The table lists the formation energy, lattice parameter a, density of states near the Fermi level and maximum atomic spin moment of 6 crystals of space group P-3m1 that contain sulfur, calculated with rVV10 in the unnamed code.

| crystal | formation energy (eV/atom) | a (Å) | DOS within 0.2 eV of the Fermi level (states/eV per atom) | max. spin moment of an atom (μB) |
|---|---|---|---|---|
| ReSn2S6 | −0.38 | 3.64 | 0.3 | 0.65 |
| Ga2CoS4 | −0.67 | 3.64 | 0.2 | 0.92 |
| Ga2Fe2S5 | −0.52 | 3.65 | 0.8 | 3.21 |
| ReSnSe2S2 | −0.19 | 3.67 | 0.6 | 0.75 |
| CrGa2S4 | −0.72 | 3.72 | 0.6 | 3.13 |
| MnGa2S4 | −0.74 | 3.74 | 0.2 | 4.27 |

As a rule, though not always, a larger maximum atomic spin moment comes with a lower formation energy. The tendency does not hold for Ga2Fe2S5 and Ga2CoS4. Although Ga2Fe2S5 has a larger maximum atomic spin moment (3.21 μB, against 0.92 μB for Ga2CoS4), its formation energy of −0.52 eV/atom is higher than the −0.67 eV/atom of Ga2CoS4.